For 11 crystals that contain yttrium, the minimum direct gaps were calculated with PBEsol using PySCF. The results are tabulated below. Unlike the other columns, the mean atomic mass came from the formula rather than from the calculations.

| crystal | structure | mean atomic mass (u) | minimum direct gap (eV) |
|---|---|---|---|
| LaYO3 | P3m1 | 55 | 4.350 |
| Na3CaYS4 | P-43m | 36 | 3.090 |
| YAlN2 | P3m1 | 36 | 2.417 |
| Na3CaYTe4 | P-43m | 79 | 2.328 |
| YAlInN3 | P3m1 | 45 | 1.888 |
| YGa3N4 | P-43m | 44 | 1.814 |
| Y2Se2S | P-6m2 | 74 | 1.471 |
| YScAlN3 | P3m1 | 34 | 1.368 |
| YAl2InN4 | P3m1 | 39 | 1.301 |
| YSc2InN4 | P2/m | 44 | 0.682 |
| YSc2GaN4 | Pmmm | 38 | 0.454 |

Across the entries, the mean atomic mass and the minimum direct gap varied without a clear pattern between them. For the 3 entries that contain scandium, the mean minimum direct gap came to 0.835 eV. For the others it came to 2.332 eV.